# Computed volume per atom and density for a set of crystals of two elements

The following table gives the volume per atom and density of 9 crystals of two elements, as calculated in VASP 6.6.1 with PBE.

<table>
<tr><th>crystal</th><th>structure</th><th>volume per atom (Å³)</th><th>density (g/cm³)</th></tr>
<tr><td>Rh2O</td><td>antifluorite</td><td>13.0</td><td>9.5</td></tr>
<tr><td>Ru2Mo</td><td>P6_3/mmc</td><td>14.4</td><td>11.4</td></tr>
<tr><td>Cd3Fe</td><td>Fm-3m</td><td>18.2</td><td>9.0</td></tr>
<tr><td>Nb3Sn</td><td>Cu3Au type</td><td>18.9</td><td>8.7</td></tr>
<tr><td>WBi</td><td>P2_13</td><td>21.0</td><td>15.6</td></tr>
<tr><td>RbGe5</td><td>P6/mmm</td><td>25.7</td><td>4.8</td></tr>
<tr><td>ZrBr5</td><td>F-43m</td><td>26.1</td><td>5.2</td></tr>
<tr><td>Ca2B</td><td>R-3m</td><td>29.4</td><td>1.7</td></tr>
<tr><td>Cd2Se3</td><td>P6_3/mmc</td><td>32.4</td><td>4.7</td></tr>
</table>

- In most cases, a higher density goes together with a smaller volume per atom.
- Compare WBi and Rh2O: the density is higher for WBi (15.6 g/cm³ as opposed to 9.5 g/cm³), yet the volume per atom of WBi is larger, at 21.0 Å³ against 13.0 Å³.
- The higher density of WBi comes from the mass of its atoms. Its mean atomic mass is 196.41 u, compared with 73.94 u for Rh2O, and this outweighs the larger volume per atom of WBi, because density is mass per atom divided by volume per atom.
- Of the crystals in the table, Cd2Se3 has the largest volume per atom, at 32.4 Å³, and Rh2O has the smallest, at 13.0 Å³.